Calculated Debye temperature and elastic constant C12 of crystals that contain tantalum

In this section I turn to 13 crystals that contain tantalum. Their Debye temperature and elastic constant C12, as listed below, come from calculations with EAM that I carried out in LAMMPS.

| crystal | structure | elastic Debye temperature (K) | C12 (GPa) |
|---|---|---|---|
| Ti2TaW3 | P3m1 | 326.10 | 123.5 |
| Ta3Pt | Pm-3n | 222.22 | 115.0 |
| TaW2 | I4/mmm | 334.13 | 192.7 |
| TaNi3 | I4/mmm | 385.09 | 208.2 |
| TaW | CsCl type | 311.05 | 188.1 |
| TaCo3 | Cu3Au type | 376.01 | 193.0 |
| TaW2Mo | P4mm | 355.21 | 184.8 |
| Ta3WMo2 | P4/mmm | 320.74 | 174.8 |
| Ta2CoMo | Heusler | 257.06 | 158.4 |
| TiTaCo | P3m1 | 232.25 | 111.7 |
| TaAl10Cu | R-3 | 306.12 | 77.6 |
| TaW2Mo | P4/mmm | 358.70 | 177.7 |
| Ta5Co11 | P4mm | 356.15 | 207.5 |

No crystal in the table exceeds TaNi3 in elastic constant C12 (208.2 GPa), and none falls below TaAl10Cu (77.6 GPa). There is a tendency, though not a strict one, for the elastic constant C12 to increase with the Debye temperature. I note an exception in TaW2Mo (P4/mmm) and TaW2. Although TaW2Mo (P4/mmm) has a higher Debye temperature (358.70 K) than TaW2 (334.13 K), its elastic constant C12 of 177.7 GPa is lower than the 192.7 GPa found for TaW2. With a Debye temperature of 311.05 K, TaW is very close to TaAl10Cu at 306.12 K. The elastic constant C12, on the other hand, is 188.1 GPa for TaW and 77.6 GPa for TaAl10Cu.